The following table gives volume per atom, density and minimum direct gap for 14 crystals that contain oxygen, as calculated by VASP 6.6.1 at the rSCAN level. The mean atomic mass listed for each crystal follows directly from its formula.

<table>
<tr><th>crystal</th><th>structure</th><th>volume per atom (Å³)</th><th>mean atomic mass (u)</th><th>density (g/cm³)</th><th>minimum direct gap (eV)</th></tr>
<tr><td>LiAlO2</td><td>R-3m</td><td>7.9</td><td>16.48</td><td>3.45</td><td>7.736</td></tr>
<tr><td>Al2O3</td><td>R-3</td><td>8.9</td><td>20.39</td><td>3.82</td><td>6.965</td></tr>
<tr><td>YScTa2O8</td><td>P2</td><td>12.2</td><td>51.98</td><td>7.08</td><td>4.704</td></tr>
<tr><td>BaCaHf2O6</td><td>Amm2</td><td>14.0</td><td>63.04</td><td>7.49</td><td>4.634</td></tr>
<tr><td>Si2SnO6</td><td>C222</td><td>16.1</td><td>30.10</td><td>3.11</td><td>4.017</td></tr>
<tr><td>ScNbO4</td><td>P2/c</td><td>11.8</td><td>33.64</td><td>4.73</td><td>3.786</td></tr>
<tr><td>GeSnO3</td><td>cubic perovskite</td><td>12.9</td><td>47.87</td><td>6.16</td><td>2.729</td></tr>
<tr><td>ZrGeO4</td><td>R-3m</td><td>10.0</td><td>37.98</td><td>6.30</td><td>2.548</td></tr>
<tr><td>TiO2</td><td>P4_2/mnm</td><td>10.4</td><td>26.62</td><td>4.24</td><td>2.185</td></tr>
<tr><td>BaSrTi2O6</td><td>Fm-3m</td><td>12.3</td><td>41.67</td><td>5.61</td><td>2.172</td></tr>
<tr><td>ZrTiPb2O6</td><td>P4/mmm</td><td>13.2</td><td>64.95</td><td>8.16</td><td>1.974</td></tr>
<tr><td>Ba2NaBrO6</td><td>Fm-3m</td><td>13.6</td><td>47.35</td><td>5.77</td><td>1.422</td></tr>
<tr><td>Ag2PdO2</td><td>Immm</td><td>13.6</td><td>70.83</td><td>8.66</td><td>1.111</td></tr>
<tr><td>K2NbVO6</td><td>Fm-3m</td><td>11.9</td><td>31.80</td><td>4.43</td><td>0.809</td></tr>
</table>

A higher mean atomic mass mostly goes with a higher density. Si2SnO6 departs from the tendency relative to Al2O3: mean atomic mass 30.10 u against 20.39 u, density 3.11 g/cm³ against 3.82 g/cm³. Its density is thus lower although its mean atomic mass is higher. Although Si2SnO6 has heavier atoms, its volume per atom of 16.1 Å³, compared with 8.9 Å³ for Al2O3, makes it the less dense of the two. Density: maximum 8.66 g/cm³ for Ag2PdO2, minimum 3.11 g/cm³ for Si2SnO6.